# Computed densities of states near the Fermi level for crystals that contain tin

For 6 crystals that contain tin, the densities of states near the Fermi level given in the table were obtained from HSE12 calculations performed with the unnamed plane-wave code. Structural relaxation preceded these calculations and was done with r2SCAN. Unlike the other columns, the mean atomic mass was obtained from the formula rather than from the calculations.

| crystal | structure | mean atomic mass (u) | DOS within 0.2 eV of the Fermi level (states/eV per atom) |
|---|---|---|---|
| La2Ni2Sn | P4/mbm | 103 | 0.426 |
| NiAuSn2 | P-3m1 | 123 | 0.326 |
| CoAuSn2 | P-3m1 | 123 | 0.362 |
| AuRhSn2 | P-3m1 | 134 | 0.324 |
| AuPdSn2 | P-3m1 | 135 | 0.266 |
| Pt2Sn | I4/mmm | 170 | 0.271 |

The highest density of states near the Fermi level in the table is found for La2Ni2Sn, at 0.426 states/eV per atom, and the lowest for AuPdSn2, at 0.266 states/eV per atom. Across the table, the mean atomic mass generally runs opposite to the density of states near the Fermi level: where the density of states near the Fermi level is higher, the mean atomic mass is usually lower. This trend does not hold for every pair, however. Of Pt2Sn and AuPdSn2, Pt2Sn has the higher density of states near the Fermi level (0.271 states/eV per atom against 0.266 states/eV per atom), yet its mean atomic mass (170 u) is higher than that of AuPdSn2 (135 u). A similar density of states near the Fermi level, 0.266 states/eV per atom for AuPdSn2 and 0.271 states/eV per atom for Pt2Sn, does not imply a similar mean atomic mass: the values are 135 u and 170 u.